**Table of formation energy and volume per atom for crystals of two elements**

Below are 9 crystals of two elements with their formation energy and volume per atom. All values are calculated, with revPBE+D3(BJ) in VASP 6.6.1.

| crystal | structure | formation energy (eV/atom) | volume per atom (Å³) |
|---|---|---|---|
| SiGe3 | P3m1 | 0.03 | 22.125 |
| CdSe | NiAs type | -0.47 | 22.677 |
| Ge3Pb | P3m1 | 0.24 | 27.645 |
| HgO | rock salt | -0.16 | 14.668 |
| GeO2 | P6_3/mmc | -1.27 | 22.089 |
| NaF | rock salt | -2.80 | 12.602 |
| Ge3Sn | P3m1 | 0.05 | 26.040 |
| SiO2 | P6_3/mmc | -2.66 | 17.234 |
| CdSe | rock salt | -0.51 | 22.376 |

The volume per atom ranges from 12.602 Å³ for NaF to 27.645 Å³ for Ge3Pb. As a rule, the volume per atom and the formation energy rise together in this table, though not in every case. One deviation concerns CdSe (NiAs type) and SiGe3: with 22.677 Å³ against 22.125 Å³, CdSe (NiAs type) has the larger volume per atom, yet its formation energy, -0.47 eV/atom, is lower than the 0.03 eV/atom of SiGe3. Compared with HgO, GeO2 is also out of line. Its volume per atom is larger (22.089 Å³ against 14.668 Å³), whereas its formation energy is lower (-1.27 eV/atom against -0.16 eV/atom). For the crystals that contain germanium, 4 in all, the volume per atom averages 24.475 Å³, while the others average 17.911 Å³.